The table below lists the density and formation energy of 15 crystals of space group Cm that contain tin. I calculated all values with PET-OMat-S in UPET 0.3.1.

```
crystal        density (g/cm³)  formation energy (eV/atom)
Si3Ge2Sn                 4.066                      0.0877
Si6Ge3Sn2C               4.105                      0.2607
Cs4SnPbSe6               4.222                     -0.8707
Si5Ge4SnC2               4.283                      0.2333
Si2Ge3Sn                 4.464                      0.0655
Si2Ge5Sn                 4.606                      0.0392
Si3Ge4Sn2C               4.785                      0.2493
Mg3SnPb2Se3S3            5.499                     -0.8705
Sn2Sb2Se5                5.509                     -0.3120
Ge2SnTe3                 5.897                     -0.1569
GeSnC3                   6.104                      1.0097
SnPb                     6.745                      0.1570
SiSnPbC                  7.085                      0.4439
SnPb2Te2Se               7.274                     -0.4117
Ni3Sn3Sb                 8.483                     -0.2273
```

Among these crystals, knowing the formation energy tells me little about the density. Averaged over the 8 crystals that contain germanium, the density is 4.789 g/cm³, against 6.402 g/cm³ for the rest.